Computed minimum direct gap and lattice parameter a for crystals of space group P3m1 that contain iodine

For 9 crystals of space group P3m1 that contain iodine I ran LDA calculations in SIESTA 5.4.2 to get the minimum direct gap and lattice parameter a. The values are in the table. The mean atomic mass is not a result of the calculations. It follows from the formula.

| crystal | mean atomic mass (u) | minimum direct gap (eV) | a (Å) |
|---|---|---|---|
| Cu2AuI3 | 117.5 | 0.6 | 4.19 |
| CuAgI2 | 106.3 | 1.3 | 4.29 |
| Ca2BiI | 104.0 | 1.7 | 4.65 |
| CuI | 95.2 | 1.8 | 4.03 |
| Ca2SbI | 82.2 | 2.0 | 4.59 |
| Zn2PI | 72.2 | 0.9 | 4.00 |
| Ca2AsI | 70.5 | 2.1 | 4.33 |
| Ca2PI | 59.5 | 2.1 | 4.24 |
| Be2PI | 44.0 | 3.0 | 3.68 |

Crystals with a higher mean atomic mass mostly have a smaller minimum direct gap, though not in every case. Compare Ca2BiI and Zn2PI. The mean atomic mass of Ca2BiI is higher (104.0 u against 72.2 u), and still its minimum direct gap is larger (1.7 eV against 0.9 eV). The minimum direct gap of Be2PI, 3.0 eV, is the largest minimum direct gap here, while that of Cu2AuI3, 0.6 eV, is the smallest minimum direct gap.